Table of maximum zone-centre phonon frequency without LO shift and mean nearest-neighbour distance for crystals of space group R3m

We calculated the maximum zone-centre phonon frequency without LO shift and mean nearest-neighbour distance of 10 crystals of space group R3m with SevenNet-l3i5, using SevenNet 0.13.0, and list them in the following table.

```
crystal	max. phonon at Γ, no LO shift (cm⁻¹)	mean nearest-neighbour distance (Å)
ZrSi7C8	870.29	1.9140
CsLiTa2O6	863.10	2.0337
MnFeAs2O6	717.02	1.8690
ZnAlInO4	644.82	1.9675
ZrTi2Cr2N5	623.21	2.1171
HfWSiC	562.20	2.2999
In2AsP	313.73	2.6056
Cs2IrI3Cl3	291.09	2.8006
Cs2RhI3Cl3	288.22	2.8094
CuSbS2	276.75	2.3805
```

The largest mean nearest-neighbour distance in the table belongs to Cs2RhI3Cl3 (2.8094 Å), the smallest mean nearest-neighbour distance to MnFeAs2O6 (1.8690 Å). A higher maximum zone-centre phonon frequency without LO shift mostly goes with a smaller mean nearest-neighbour distance, though not in every case. Exceptions exist. One is Cs2IrI3Cl3, whose maximum zone-centre phonon frequency without LO shift of 291.09 cm⁻¹ is higher than the 276.75 cm⁻¹ of CuSbS2, while its mean nearest-neighbour distance of 2.8006 Å is larger than the 2.3805 Å of CuSbS2.